Using UPET at the PET-MAD-S 1.6 level, the mean nearest-neighbour distance, formation energy, bulk modulus and shear modulus were worked out for 13 crystals of space group Cm that contain arsenic, as the table shows.

| crystal | mean nearest-neighbour distance (Å) | formation energy (eV/atom) | bulk modulus (GPa) | shear modulus (GPa) |
|---|---|---|---|---|
| In6Sb5As | 2.7678 | -0.25 | 45.1 | 21 |
| Al2In4Sb3As3 | 2.6123 | -0.31 | 51.1 | 25 |
| In5SbAs3P | 2.6281 | -0.33 | 54.5 | 25 |
| GaIn2Sb2As | 2.5947 | -0.27 | 48.1 | 26 |
| AlIn4BAs5P | 2.4086 | -0.24 | 65.4 | 33 |
| AlGaInAs3 | 2.4812 | -0.47 | 62.7 | 35 |
| Al5Sb2As2P | 2.4793 | -0.46 | 61.7 | 36 |
| AlGa2SbAs2 | 2.4929 | -0.39 | 60.6 | 37 |
| Ga5SbAs4 | 2.4723 | -0.39 | 59.8 | 38 |
| Al5SbAs3P3 | 2.4177 | -0.45 | 64.4 | 40 |
| GaInAsN | 2.1525 | -0.13 | 88.1 | 40 |
| In6AsN5 | 2.1975 | -0.05 | 114.7 | 44 |
| Al4Ga2AsN5 | 1.9517 | -1.01 | 167.2 | 101 |

Among these crystals, Al4Ga2AsN5 had the highest bulk modulus, at 167.2 GPa, and In6Sb5As the lowest, at 45.1 GPa. Crystals with a higher bulk modulus mostly had a smaller mean nearest-neighbour distance. Not every pair followed this tendency. In5SbAs3P had the higher bulk modulus (54.5 GPa against 48.1 GPa for GaIn2Sb2As), yet its mean nearest-neighbour distance was larger: 2.6281 Å against 2.5947 Å. The mean bulk modulus was 123.3 GPa for the 3 crystals that contain nitrogen and 57.3 GPa for the remainder.